For 11 films that contain cadmium the calculated band gap and mean nearest-neighbour distance are given below. The calculations used PBE and were run in GPAW 26.7.0.

```
crystal         crystal structure                     film  band gap (eV)  mean nearest-neighbour distance (Å)
CdPbTe2(11-20)               R-3m                    9.0 Å           0.74                               2.8747
Al6InCd2(100)                   –   9 Å, In at the surface           0.00                               2.8148
Li3Al5Cd2(110)                  –  11 Å, Cd at the surface           0.00                               2.7528
ZnCdTe2(11-20)               P3m1                    6.7 Å           1.90                               2.6726
CdSe(110)             zinc blende                    6.6 Å           1.44                               2.6261
Cd7Te2S5(110)                   –  15 Å, Te at the surface           0.68                               2.5625
In2CdSe4(101)               I-42m                    5.3 Å           1.31                               2.5307
ZnCdSe2(11-20)               P3m1                    8.4 Å           1.72                               2.4862
CdF2(111)                fluorite                   15.9 Å           3.02                               2.3703
CdP2(010)                  Pna2_1                    8.2 Å           0.74                               2.3348
MgZn2CdO4(010)               Amm2                    8.0 Å           0.00                               1.8577
```

The mean nearest-neighbour distance is largest for CdPbTe2(11-20), with 2.8747 Å, and smallest for MgZn2CdO4(010), with 1.8577 Å. Knowing the mean nearest-neighbour distance of a crystal here says little about its band gap. Although CdF2(111) and CdP2(010) share nearly the same mean nearest-neighbour distance (2.3703 Å, 2.3348 Å), they differ clearly in band gap (3.02 eV, 0.74 eV).